# Calculated net spin moments per atom of crystals of space group P4/mmm

PBEsol calculations in CP2K 2026.2 give the net spin moments per atom shown below for 14 crystals of space group P4/mmm. Prior to these runs, each structure was relaxed with PBE. The mean atomic mass is taken from the formula rather than computed.

| crystal | net moment per atom (μB) | mean atomic mass (u) |
|---|---|---|
| ScCr2CuS4 | 0.000 | 42.6 |
| Ba2MoGeO6 | 0.000 | 53.9 |
| BaCrO2 | 0.000 | 55.3 |
| La2AlFeSe6 | 0.000 | 83.4 |
| BaSrRu2O6 | 0.000 | 52.3 |
| Al2CoRh | 0.069 | 54.0 |
| LaV2AgO6 | 0.179 | 44.5 |
| NaTiNb2O6 | 0.210 | 35.3 |
| VWN2 | 0.217 | 65.7 |
| Na5CoSO2 | 0.222 | 26.4 |
| Na5MnSO2 | 0.445 | 26.0 |
| ScFe2CuS4 | 0.562 | 43.6 |
| FePbO2 | 0.817 | 73.8 |
| MnNi | 2.221 | 56.8 |

Here the mean atomic mass and the net spin moment per atom are not clearly related.